### Computed change in volume per atom, maximum gap near the Fermi level and distance to the site's neighbours of selected point defects in crystals that contain strontium

This entry collects calculated values of the change in volume per atom, maximum gap near the Fermi level and distance to the site's neighbours for 15 point defects in crystals that contain strontium. All calculations were carried out in the unnamed plane-wave code at the r2SCAN+D3(BJ)-ATM level.

| crystal | crystal structure | defect | change in volume (%) | max. gap near the Fermi level (eV) | mean distance to neighbours (Å) |
|---|---|---|---|---|---|
| Sr3SiO | Imma | Sn-doped, cell of 40 atoms | 0.83 | 0.353 | 3.6032 |
| SrB2C2 | I4/mcm | Ge-doped, cell of 40 atoms | 3.17 | 0.537 | 1.8174 |
| Sr2ZnBiP | P2_1/m | Sb-doped, cell of 30 atoms | -0.47 | 0.610 | 2.6530 |
| SrCu2SiS4 | I-42m | Sb-doped, cell of 32 atoms | 3.39 | 1.159 | 2.4768 |
| SrBi2O6 | P-31m | Ge-doped, cell of 27 atoms | -3.36 | 1.568 | 1.9006 |
| Sr3Al2O6 | I4/mmm | S-doped, cell of 44 atoms | 3.74 | 2.016 | 2.2091 |
| Sr2ZnMoO6 | I4/m | V-doped, cell of 40 atoms | -1.53 | 2.105 | 1.8783 |
| Sr3Ti2O7 | I4/mmm | Zr-doped, cell of 48 atoms | 2.00 | 2.373 | 2.0451 |
| Sr3BPO3 | P6_3/mmc | 12.5% S | -0.05 | 2.399 | 3.3048 |
| SrTiO3 | I4/mcm | Cl-doped, cell of 40 atoms | 3.28 | 2.413 | 2.3014 |
| SrMoO4 | I4_1/a | Ti-doped, cell of 24 atoms | 0.48 | 3.013 | 1.8341 |
| Sr2TaAlO6 | Fm-3m | 8.33% S | 8.71 | 3.121 | 2.3735 |
| SrSiO3 | cubic perovskite | Ge-doped, cell of 40 atoms | 1.50 | 3.223 | 1.8912 |
| Sr3V2O8 | R-3m | Lu-doped, cell of 26 atoms | -2.42 | 3.513 | 2.6272 |
| BaSrZr2O6 | I-42m | Hf-doped, cell of 40 atoms | -0.21 | 4.119 | 2.0849 |

Within this table, the maximum gap near the Fermi level and the distance to the site's neighbours show no clear relation to each other. For Zr-doped Sr3Ti2O7 and Sr3BPO3 with 12.5% S the maximum gap near the Fermi level is nearly identical (2.373 eV and 2.399 eV), while the distance to the site's neighbours differs noticeably (2.0451 Å and 3.3048 Å).